Computed volume per atom, net spin moment per atom, density of states near the Fermi level and degree of spin polarisation near the Fermi level across crystals that contain iron

The table below lists the volume per atom, net spin moment per atom, density of states near the Fermi level and degree of spin polarisation near the Fermi level of 12 crystals that contain iron, all calculated with PBEsol in VASP.

| crystal | structure | volume per atom (Å³) | net moment per atom (μB) | DOS within 0.2 eV of the Fermi level (states/eV per atom) | degree of spin polarisation (%) |
|---|---|---|---|---|---|
| MnFe3Ni4 | P2/m | 10.757 | 1.48 | 0.942 | 10.8 |
| FeCo4Ni3 | P3m1 | 10.447 | 1.33 | 1.127 | 61.2 |
| FeNiB2 | Imma | 7.755 | 0.18 | 0.426 | 38.4 |
| BaLaFe2O6 | Fm-3m | 11.461 | 0.64 | 0.338 | 45.9 |
| Fe3Cu | Cmmm | 11.065 | 1.68 | 1.095 | 9.7 |
| FeMo2 | CdI2 type | 14.050 | 0.82 | 0.722 | 17.9 |
| FePdPt2 | I4/mmm | 14.166 | 0.97 | 0.935 | 7.2 |
| GdFe2 | cubic Laves | 15.079 | 1.01 | 1.109 | 13.3 |
| FeCo2Pd | I4/mmm | 11.789 | 1.60 | 0.971 | 69.2 |
| Nb2MnFe | P4/mmm | 13.848 | 0.18 | 0.785 | 48.1 |
| Fe2NiPd | P4/mmm | 12.011 | 1.62 | 0.616 | 47.7 |
| Fe6Ge2B | P-62m | 10.999 | 1.39 | 0.560 | 37.4 |

A plot of the degree of spin polarisation near the Fermi level against the volume per atom would show the points scattered without a clear trend. The degree of spin polarisation near the Fermi level is highest for FeCo2Pd, at 69.2 %, and lowest for FePdPt2, at 7.2 %.